The table lists shear modulus, effective electron mass and elastic constant C33 for 9 crystals that contain beryllium, all calculated with PBE in the unnamed code.

| crystal | structure | shear modulus (GPa) | electron mass (mₑ) | C33 (GPa) |
|---|---|---|---|---|
| ZnBeTeSe | P3m1 | 33 | 0.1 | 127 |
| MgBe3O4 | I-42m | 99 | 0.5 | 233 |
| Zn3Be2Te3Se2 | R3m | 28 | 0.1 | 111 |
| MgBe3O4 | P3m1 | 79 | 0.7 | 395 |
| BaBe3O4 | P-62c | 76 | 0.5 | 261 |
| Be3CoO4 | I-42m | 100 | 1.1 | 255 |
| Be3HgTe2S2 | R3m | 31 | 0.2 | 132 |
| ZnBe2Cd3Se5S | P3m1 | 21 | 0.1 | 123 |
| BeSnP2 | I-42d | 51 | 0.3 | 122 |

A tendency is clear: where the effective electron mass is larger, the shear modulus is mostly higher too. Compare MgBe3O4 (P3m1) with MgBe3O4 (I-42m): MgBe3O4 (P3m1) has the larger effective electron mass, 0.7 mₑ against 0.5 mₑ, and still its shear modulus (79 GPa) is lower than that of MgBe3O4 (I-42m) (99 GPa). Taking the 4 crystals that contain oxygen as one group, their mean effective electron mass is 0.7 mₑ, against 0.2 mₑ for the rest.